The following table gives the calculated maximum shift of a host atom and outward shift of the neighbours of 15 point defects in crystals that contain tungsten. The calculations were carried out with PET-OMAD-S in UPET.

| crystal | crystal structure | defect | max. shift of a host atom (Å) | mean outward shift of neighbours (Å) |
|---|---|---|---|---|
| TaWO4 | Cmmm | W-on-Ta antisite, cell of 24 atoms | 0.116 | 0.0 |
| W3Mo2N5 | P-6m2 | Mo vacancy, cell of 39 atoms | 0.155 | 0.0 |
| W2C | Pbcn | W vacancy, cell of 23 atoms | 0.114 | -0.1 |
| WMoSi4 | C2/m | W-on-Mo antisite, cell of 36 atoms | 0.004 | 0.0 |
| ZrWC2 | R-3m | Zr-on-W antisite, cell of 28 atoms | 0.061 | 0.1 |
| Ta8W | I4/mmm | W-on-Ta antisite (14-fold site), cell of 27 atoms | 0.050 | 0.0 |
| Ti3WSi8 | Amm2 | W-on-Ti antisite (site 2 of 2), cell of 36 atoms | 0.145 | 0.0 |
| W5Ge3 | P6_3/mcm | W-on-Ge antisite, cell of 32 atoms | 0.148 | 0.0 |
| WP | Pnma | P vacancy, cell of 31 atoms | 0.076 | 0.0 |
| WMo8 | I4/mmm | Mo vacancy (next to 8 Mo), cell of 26 atoms | 0.018 | 0.0 |
| PdPtW | Imm2 | Pd vacancy, −1.2% biaxial strain in the (001) plane, cell of 26 atoms | 0.090 | 0.0 |
| VWN2 | Imm2 | N vacancy, cell of 31 atoms | 0.033 | 0.0 |
| Nb2W3 | I4/mmm | W vacancy (next to 4 Nb and 4 W), cell of 24 atoms | 0.062 | 0.0 |
| WMo2Ge6 | C2/m | Mo-on-Ge antisite (next to 5 Ge and 5 Mo), cell of 27 atoms | 0.058 | 0.0 |
| WMo3N4 | P-3m1 | Mo vacancy (site 2 of 2), cell of 31 atoms | 0.092 | 0.0 |

Of all entries, the maximum shift of a host atom of the Mo vacancy in W3Mo2N5 is the largest, with 0.155 Å. The maximum shift of a host atom of the W-on-Mo antisite in WMoSi4 is the smallest, with 0.004 Å. No clear relation between the outward shift of the neighbours and the maximum shift of a host atom can be discerned in this table.